**How point defects in crystals that contain cadmium compare in change in volume per atom, substitution energy and distance to the site's neighbours**

Each of the 7 point defects in crystals that contain cadmium in this table has its change in volume per atom, substitution energy and distance to the site's neighbours from a MACE-MPA-0+D3(BJ) calculation run in MACE 0.3.16.

\begin{tabular}{lrrrrr}
\hline
crystal & crystal structure & defect & change in volume (\%) & substitution energy (eV) & mean distance to neighbours (Å) \\
\hline
MnCdTe2 & Cm & Br-doped, cell of 32 atoms & -0.26 & -0.342 & 2.912 \\
CdTe & P3\_121 & Hg-doped, cell of 24 atoms & -0.03 & 0.531 & 2.873 \\
Cd3TeSe2 & P3m1 & As-doped, cell of 54 atoms & 0.09 & 1.280 & 2.585 \\
CdI2 & P6\_3mc & S-doped, cell of 24 atoms & -1.44 & 1.289 & 2.569 \\
Cd2TeSe & P3m1 & Bi-doped, cell of 32 atoms & 1.18 & 1.524 & 2.991 \\
MgZn4CdO6 & P3m1 & S-doped, cell of 36 atoms & 2.67 & 2.066 & 2.298 \\
ZnIn4CdO8 & F-43m & H-doped, cell of 28 atoms & 0.27 & 3.950 & 2.273 \\
\hline
\end{tabular}

Br-doped MnCdTe2 has the lowest substitution energy in the set, -0.342 eV, while that of H-doped ZnIn4CdO8 is the highest, at 3.950 eV. Where the substitution energy is higher, the change in volume per atom is usually larger too.

The rule does not hold for every pair. S-doped CdI2 has a higher substitution energy than Hg-doped CdTe (1.289 eV against 0.531 eV), yet a smaller change in volume per atom (-1.44 % against -0.03 %). The 4 crystals that contain tellurium have a mean substitution energy of 0.748 eV, against 2.435 eV for the rest.

These are neutral defects. Their energies are calculated for atoms exchanged with the pure elements.